**Summary of volume per atom and density across crystals of three elements**

Entries: 9 crystals of three elements. Columns: volume per atom and density, as calculated with PET-MAD-S 1.6 in UPET. Mean atomic mass comes from the formula alone, not from the calculations.

| crystal | volume per atom (Å³) | density (g/cm³) | mean atomic mass (u) |
|---|---|---|---|
| LiHF2 (R-3m) | 8.331 | 2.29 | 11.5 |
| Nb2VN3 (C2/m) | 10.108 | 7.63 | 46.5 |
| CdCoB2 (Amm2) | 10.823 | 7.40 | 48.2 |
| GaAlAs2 (I-42d) | 22.885 | 4.47 | 61.6 |
| Zr2HfC3 (I4/mmm) | 12.948 | 8.49 | 66.2 |
| Ga3Te2S (P-3m1) | 22.739 | 6.04 | 82.7 |
| TiCu2W (P4mm) | 13.877 | 10.73 | 89.7 |
| Cd2TeSe (R3m) | 32.022 | 5.59 | 107.8 |
| LaPt2Si2 (P4/nmm) | 18.284 | 10.63 | 117.0 |

The volume per atom spans 8.331 Å³ (LiHF2) to 32.022 Å³ (Cd2TeSe). The mean atomic mass and the volume per atom tend to rise together, with some exceptions. Not every pair follows this. For TiCu2W the mean atomic mass is 89.7 u, for GaAlAs2 it is 61.6 u, yet the volume per atom of TiCu2W, at 13.877 Å³, is smaller than the 22.885 Å³ of GaAlAs2.